Table of outward shift of the neighbours and maximum shift of a host atom for aluminium vacancies

Here we compare 6 aluminium vacancies. We calculate their outward shift of the neighbours and maximum shift of a host atom with LDA, using SIESTA.

| crystal | crystal structure | defect | mean outward shift of neighbours (Å) | max. shift of a host atom (Å) |
|---|---|---|---|---|
| Al4Cu9 | P-43m | Al vacancy (11-fold site), cell of 51 atoms | -0.099 | 0.3 |
| AlF3 | ReO3 type | Al vacancy, cell of 31 atoms | -0.018 | 0.0 |
| AlIn2SbP2 | P-3m1 | Al vacancy, cell of 23 atoms | 0.095 | 0.1 |
| Al4CoIr | P4/mmm | Al vacancy, cell of 23 atoms | -0.062 | 0.2 |
| Al2Cu | I4/mcm | Al vacancy, cell of 23 atoms | -0.031 | 0.2 |
| AlCl3 | – | Al vacancy, sheet, cell of 31 atoms | -0.050 | 0.7 |

The outward shift of the neighbours and the maximum shift of a host atom mostly move in opposite directions in this table. Compare the Al vacancy in AlIn2SbP2 and the Al vacancy in AlF3. The outward shift of the neighbours of the Al vacancy in AlIn2SbP2 is larger, 0.095 Å against -0.018 Å, but its maximum shift of a host atom is larger: 0.1 Å against 0.0 Å. The outward shift of the neighbours ranges from -0.099 Å for the Al vacancy in Al4Cu9 to 0.095 Å for the Al vacancy in AlIn2SbP2.